This exercise uses calculated data for 10 crystals of space group Pmma. The table gives mean nearest-neighbour distance, density and formation energy, obtained with LDA in CP2K.

```
crystal  mean nearest-neighbour distance (Å)  density (g/cm³)  formation energy (eV/atom)
AlBSb2                                 2.234              4.7                      0.7291
ScBSb2                                 2.374              6.0                      0.2285
AlBP2                                  1.949              2.3                      0.1603
CoNiAs2                                2.366              8.4                     -0.3006
InAlN2                                 1.846              4.4                     -0.3978
Ti2SiGe                                2.553              5.0                     -0.4391
CoNiP2                                 2.258              6.4                     -0.5377
AlBN2                                  1.528              2.4                     -1.1088
VMoS4                                  2.330              4.7                     -1.1156
ZnPbO2                                 2.058              7.3                     -1.1982
```

Plotting the mean nearest-neighbour distance against the formation energy would give a scattered picture. In this table the two show no clear connection. Consider only the 4 crystals that contain boron. Their mean formation energy comes to 0.0023 eV/atom. The remaining crystals give a mean of -0.6648 eV/atom.